Table: elastic constant C12, Young's modulus, elastic constant C11 and volume per atom for crystals that contain magnesium

Below are 12 crystals that contain magnesium with their elastic constant C12, Young's modulus, elastic constant C11 and volume per atom, each calculated in SIESTA using PBEsol+D3(BJ).

```
crystal	structure	C12 (GPa)	Young's modulus (GPa)	C11 (GPa)	volume per atom (Å³)
MgSe	zinc blende	46	41	62	25.9
Mg2HgTe2Se	I-4m2	34	30	67	30.8
MgCdSe2	P-4m2	36	38	77	26.9
MgZnSe2	P3m1	45	47	78	24.2
Mg4CdTeS4	R3m	49	17	78	24.5
MgHg3Se2S2	R3m	54	28	79	26.0
Mg4CdSe3S2	I-4m2	37	41	80	24.9
MgCdS2	P-4m2	43	45	91	23.4
MgO	zinc blende	114	112	145	12.0
MgSe	rock salt	30	123	155	19.9
MgS	rock salt	34	148	181	17.0
MgGeN2	R3m	95	172	256	12.0
```

The 7 crystals that contain selenium have a mean volume per atom of 25.5 Å³, the rest 17.8 Å³. As a rule, where the elastic constant C11 is higher, the volume per atom is smaller. Exceptions exist, among them MgCdSe2 and MgSe (zinc blende). The elastic constant C11 of MgCdSe2 is higher (77 GPa versus 62 GPa), while its volume per atom is larger (26.9 Å³ versus 25.9 Å³).